Calculated gap between filled and empty levels and maximum atomic spin moment of point defects in crystals that contain oxygen

Collected here are the gap between filled and empty levels and maximum atomic spin moment of 8 point defects in crystals that contain oxygen, as obtained from PBEsol calculations in the unnamed code.

| crystal | crystal structure | defect | gap between filled and empty levels (eV) | max. spin moment of an atom (μB) |
|---|---|---|---|---|
| YScSiO5 | C2 | Y interstitial, cell of 33 atoms | 0.000 | 0.25 |
| GdTaO4 | C2/c | P-doped, cell of 24 atoms | 0.175 | 6.87 |
| Li2O | Pnma | 6.25% P | 0.357 | 0.36 |
| NiO | R-3m | Cu-doped, cell of 28 atoms | 0.000 | 1.28 |
| AlGa2InO6 | R3 | Hg-doped, cell of 40 atoms | 0.000 | 0.19 |
| SrTiO3 | I4/mcm | Co-doped, cell of 40 atoms | 0.000 | 0.71 |
| Na2SO4 | Fddd | F-doped, cell of 28 atoms | 0.929 | 0.16 |
| MnH4Cl2O2 | C2/m | Cr-doped, cell of 36 atoms | 0.812 | 4.03 |

Judging from these values, maximum atomic spin moment and gap between filled and empty levels are not related in any evident manner.